The following table gives the maximum atomic spin moment, formation energy and volume per atom for 14 crystals that contain oxygen. The values are results of PBE+U calculations run in VASP.

| crystal | structure | max. spin moment of an atom (μB) | formation energy (eV/atom) | volume per atom (Å³) |
|---|---|---|---|---|
| Mn4CrB3O10 | Cm | 4.64 | -2.405 | 10.6 |
| VCuSiO4 | Cmcm | 1.96 | -2.333 | 10.6 |
| V3CrO6 | C2 | 2.94 | -2.481 | 10.6 |
| FeOF | P4_2/m | 4.28 | -2.129 | 11.3 |
| Mn3CoCuO6 | R-3c | 4.53 | -1.402 | 11.7 |
| NiCuWO4 | Cmcm | 1.79 | -1.306 | 11.9 |
| SrGdFe4O7 | P2_1 | 6.85 | -2.235 | 14.2 |
| V4MnNiO12 | C2 | 4.56 | -2.220 | 14.4 |
| BaMnGe3O9 | P-6c2 | 3.06 | -2.273 | 14.7 |
| KNaNiO2 | Cccm | 1.76 | -1.301 | 15.3 |
| Tl2CoP2O7 | P-42_1m | 2.73 | -2.166 | 16.6 |
| K2V5O13 | I4mm | 0.97 | -2.392 | 17.4 |
| Rb2MnO2 | Pbcn | 4.48 | -1.571 | 20.7 |
| Cs2VOF5 | Cmcm | 0.00 | -3.006 | 21.6 |

Among the entries, KNaNiO2 has the highest formation energy, at -1.301 eV/atom, and Cs2VOF5 has the lowest formation energy, at -3.006 eV/atom. Within this set, the formation energy shows no evident dependence on the volume per atom. The 5 crystals that contain vanadium have a mean formation energy of -2.486 eV/atom, compared with -1.865 eV/atom for the remaining ones.